**Crystals of two elements: calculated Drude plasma energy, maximum zone-centre phonon frequency without LO shift and mean nearest-neighbour distance**

The table below lists the Drude plasma energy, maximum zone-centre phonon frequency without LO shift and mean nearest-neighbour distance of 7 crystals of two elements, all calculated with PBEsol in VASP 6.6.1.

| crystal | structure | Drude plasma energy (eV) | max. phonon at Γ, no LO shift (cm⁻¹) | mean nearest-neighbour distance (Å) |
|---|---|---|---|---|
| Ta2Co | I4/mcm | 3.7 | 331.52 | 2.543 |
| TiAl | CsCl type | 4.3 | 322.63 | 2.734 |
| TiAl2 | P-3m1 | 5.4 | 299.39 | 2.814 |
| TaW3 | Cu3Au type | 7.1 | 197.38 | 2.860 |
| Ag3Pd | I4/mmm | 7.3 | 193.25 | 2.820 |
| SrBi3 | Cu3Au type | 6.6 | 121.39 | 3.526 |
| BaAu2 | P6/mmm | 4.2 | 109.82 | 2.999 |

The two ends of the range in maximum zone-centre phonon frequency without LO shift are marked by Ta2Co, with 331.52 cm⁻¹, and by BaAu2, with 109.82 cm⁻¹. Sorting the crystals by mean nearest-neighbour distance reveals a general tendency for the maximum zone-centre phonon frequency without LO shift to be lower where the mean nearest-neighbour distance is larger. Comparing TaW3 with Ag3Pd shows a departure from the tendency: TaW3 has the larger mean nearest-neighbour distance (2.860 Å versus 2.820 Å) but the higher maximum zone-centre phonon frequency without LO shift (197.38 cm⁻¹ versus 193.25 cm⁻¹). For TiAl2 and Ag3Pd, the mean nearest-neighbour distance takes almost the same value (2.814 Å and 2.820 Å), whereas the maximum zone-centre phonon frequency without LO shift clearly does not (299.39 cm⁻¹ and 193.25 cm⁻¹).